Mean nearest-neighbour distance, elastic constant C12, transverse speed of sound and elastic constant C13 of crystals of space group P6_3mc

Using GPAW with PBEsol, the mean nearest-neighbour distance, elastic constant C12, transverse speed of sound and elastic constant C13 were calculated for 12 crystals of space group P6_3mc. The table shows the results.

| crystal | mean nearest-neighbour distance (Å) | C12 (GPa) | transverse speed of sound (km/s) | C13 (GPa) |
|---|---|---|---|---|
| KSnBi | 3.1804 | 16.94 | 1.500 | 13.00 |
| RbSnAs | 2.9441 | 18.66 | 1.877 | 15.90 |
| LiMgSb | 2.8441 | 35.95 | 2.164 | 16.27 |
| ZnHgSe2 | 2.4959 | 44.68 | 1.657 | 40.34 |
| MgHgS2 | 2.4782 | 51.77 | 1.793 | 41.56 |
| ZnSe | 2.4370 | 50.81 | 2.314 | 39.06 |
| Li6ZnS4 | 2.3654 | 44.41 | 2.470 | 21.22 |
| ZnS | 2.3180 | 61.52 | 2.856 | 47.27 |
| HfSiC2 | 1.9493 | 100.67 | 2.753 | 127.29 |
| TiSiC2 | 1.9156 | 126.84 | 4.595 | 129.72 |
| SiC | 1.8889 | 116.93 | 7.594 | 60.91 |
| H4NF | 1.1501 | 33.35 | 2.330 | 30.54 |

KSnBi has the largest mean nearest-neighbour distance in the table, 3.1804 Å, and H4NF the smallest, 1.1501 Å. In most cases, a crystal with a larger mean nearest-neighbour distance has a lower transverse speed of sound. Compare ZnS with H4NF. The mean nearest-neighbour distance of ZnS is larger (2.3180 Å against 1.1501 Å), while its transverse speed of sound is higher (2.856 km/s against 2.330 km/s).